For 9 crystals that contain palladium, the table gives the density of states near the Fermi level and volume per atom as calculated with PBEsol in VASP.

```
crystal      structure  DOS within 0.2 eV of the Fermi level (states/eV per atom)  volume per atom (Å³)
MnNiPd2O4         P2/m                                                      0.454                 10.63
VPdGe           P4/nmm                                                      0.919                 14.56
NiPd3Pt2Ge3         Pm                                                      0.236                 14.40
PdPt2RuSi4          Pm                                                      0.270                 14.45
CuPd         CsCl type                                                      1.003                 13.01
FeCo2Pd         P2_1/m                                                      1.092                 11.79
PdPt              R-3m                                                      1.837                 14.73
Ag3Pd         P6_3/mmc                                                      0.280                 16.05
NiPd2IrGe4          Pm                                                      0.281                 15.06
```

Among these crystals, Ag3Pd has the largest volume per atom, at 16.05 Å³, and MnNiPd2O4 the smallest volume per atom, at 10.63 Å³. No clear relation between volume per atom and density of states near the Fermi level appears in these data. A pair with similar volume per atom but clearly different density of states near the Fermi level is VPdGe (14.56 Å³, 0.919 states/eV per atom) and PdPt (14.73 Å³, 1.837 states/eV per atom).